Lattice parameter a and maximum zone-centre phonon frequency without LO shift in crystals of space group P3m1 that contain tellurium

The lattice parameter a and maximum zone-centre phonon frequency without LO shift shown here were calculated for 11 crystals of space group P3m1 that contain tellurium with CP2K at the LDA level.

| crystal | a (Å) | max. phonon at Γ, no LO shift (cm⁻¹) |
|---|---|---|
| Hg2PbTe2S | 4.3888 | 168.8 |
| Hg3TeSe2 | 4.3953 | 179.1 |
| HgZnTe2 | 4.4019 | 180.8 |
| Hg4TeSe3 | 4.3668 | 181.6 |
| ZnCdTe2 | 4.3890 | 182.0 |
| AgInTe2 | 4.5302 | 183.7 |
| CuSbTe2 | 4.2452 | 211.2 |
| Ga3InTe2Se2 | 3.9542 | 290.9 |
| Ga2TeSe | 3.8935 | 297.5 |
| Zn2TeS | 4.0042 | 312.0 |
| Zn4TeSeS2 | 3.9235 | 341.3 |

In general, the lattice parameter a decreases as the maximum zone-centre phonon frequency without LO shift increases, though not in every case. The trend does not always hold. AgInTe2 has a higher maximum zone-centre phonon frequency without LO shift than Hg2PbTe2S (183.7 cm⁻¹ against 168.8 cm⁻¹), yet its lattice parameter a is larger: 4.5302 Å compared with 4.3888 Å. The 4 crystals that contain mercury have a mean lattice parameter a of 4.3882 Å, the others one of 4.1343 Å.